For a first look at films that contain niobium, the table shows the surface energy, work function and density of states near the Fermi level of 9 of them, as calculated with PBEsol in VASP 6.6.1.

| crystal | crystal structure | film | surface energy (J/m²) | work function (eV) | DOS within 0.2 eV of the Fermi level (states/eV per atom) |
|---|---|---|---|---|---|
| Ta3NbN4(100) | Imm2 | 7.3 Å | 3.381 | 4.415 | 0.52 |
| HfTi2NbN4(010) | C2/m | 7.6 Å | 2.954 | 3.306 | 0.58 |
| NbCo3(111) | Cu3Au type | 6.2 Å | 3.002 | 4.988 | 1.79 |
| NbAl2Ru3(010) | Cmmm | 12.7 Å | 2.410 | 4.723 | 0.46 |
| TaNbAsP(010) | Imm2 | 10.2 Å | 2.789 | 4.666 | 0.56 |
| TaNb2CN2(010) | Imm2 | 6.6 Å | 1.733 | 3.271 | 0.57 |
| TaNbW2O8(010) | Cmm2 | 10.5 Å | 1.532 | 4.449 | 0.41 |
| Ta2NbTe6(010) | C2/m | 7.2 Å | 0.741 | 4.951 | 0.55 |
| NbW2Mo2(010) | Fmm2 | 6.7 Å | 3.277 | 4.817 | 0.99 |

In this table, the work function and the density of states near the Fermi level are not related in any clear way. On average, the work function is 3.664 eV for the 3 crystals that contain nitrogen and 4.766 eV for the remaining ones.